Debye temperature, mean nearest-neighbour distance and Poisson's ratio in crystals of space group P3m1

For 11 crystals of space group P3m1, the Debye temperature, mean nearest-neighbour distance and Poisson's ratio given below were obtained from PET-OMat-S calculations performed in UPET.

```
crystal	elastic Debye temperature (K)	mean nearest-neighbour distance (Å)	Poisson's ratio
Hf2CrCN2	521.3	2.17	0.24
NbW3CN3	525.2	2.19	0.29
ZrTiNbN3	633.1	2.20	0.30
Ga3As2P	342.2	2.44	0.24
AlInAsP	319.3	2.46	0.27
FeCo3Ni2	455.6	2.47	0.26
CoNi3Cu8Ag4	320.3	2.55	0.34
Hf3NbFe8	333.7	2.56	0.26
Mg8Te3Se4S	219.5	2.62	0.35
CuAg	241.9	2.63	0.37
AlCo5Ag6	267.7	2.64	0.36
```

Crystals with a higher Debye temperature tend to have a smaller mean nearest-neighbour distance. ZrTiNbN3 and Hf2CrCN2 depart from this tendency. ZrTiNbN3 has the higher Debye temperature (633.1 K against 521.3 K), yet its mean nearest-neighbour distance (2.20 Å) is larger than that of Hf2CrCN2 (2.17 Å). The mean nearest-neighbour distance of AlCo5Ag6, 2.64 Å, is the largest mean nearest-neighbour distance in the set. At the other end lies Hf2CrCN2, with 2.17 Å.